Results for crystals of space group P3m1: Grüneisen parameter, entropy at 298 K and volume per atom

The table lists the Grüneisen parameter, entropy at 298 K and volume per atom of 6 crystals of space group P3m1, which we calculate with PBEsol in VASP 6.6.1.

| crystal | Grüneisen parameter at 300 K | entropy at 298 K (J/(K·mol of atoms)) | volume per atom (Å³) |
|---|---|---|---|
| B2PN | 1.1 | 8.1 | 8.7 |
| Si3C | -0.1 | 16.4 | 14.4 |
| Al2PN | 0.8 | 17.3 | 14.9 |
| SiGe | 0.6 | 25.7 | 21.3 |
| Si3Sn | 0.4 | 26.0 | 23.3 |
| Ga2AsP | 0.7 | 29.9 | 21.3 |

Crystals with a higher entropy at 298 K mostly have a larger volume per atom as well. The tendency does not hold for Ga2AsP and Si3Sn. Although Ga2AsP has the higher entropy at 298 K of the two, 29.9 J/(K·mol of atoms) against 26.0 J/(K·mol of atoms), its volume per atom of 21.3 Å³ is smaller than the 23.3 Å³ of Si3Sn. B2PN gives the smallest volume per atom we find in this table, 8.7 Å³, while Si3Sn gives the largest volume per atom, 23.3 Å³.